## Films with (11-20) faces that contain tin: electron affinity and band gap

The table lists the electron affinity and band gap of 9 films with (11-20) faces that contain tin, calculated with r2SCAN in VASP 6.6.1.

```
crystal	crystal structure	film	electron affinity (eV)	band gap (eV)
Si3Sn(11-20)	P3m1	4.0 Å, H-capped	2.650	3.0
Si3GeSn2(11-20)	P3m1	4.1 Å, H-capped	2.999	2.2
SiGeSn(11-20)	P3m1	4.2 Å, H-capped	2.929	2.2
Si2GeSn(11-20)	R3m	6.2 Å, H-capped	3.142	1.7
CdSnO3(11-20)	R-3	8.2 Å	5.377	1.7
SnPb4Te5(11-20)	R-3m	4.5 Å	3.551	1.3
GeSnTeSe(11-20)	R3m	10.5 Å	4.103	0.7
SrAlSnH(11-20)	P3m1	6.7 Å	3.809	0.2
Si2Ge2SnC(11-20)	P3m1	7.6 Å	4.681	0.2
```

- Across the table, the band gap tends to be smaller in crystals whose electron affinity is larger.
- CdSnO3(11-20) and SrAlSnH(11-20) go against this tendency. The electron affinity of CdSnO3(11-20) is larger (5.377 eV against 3.809 eV), yet its band gap is larger: 1.7 eV against 0.2 eV.
- Of the crystals, 5 contain silicon. Their mean band gap is 1.9 eV, compared with 1.0 eV for the remainder.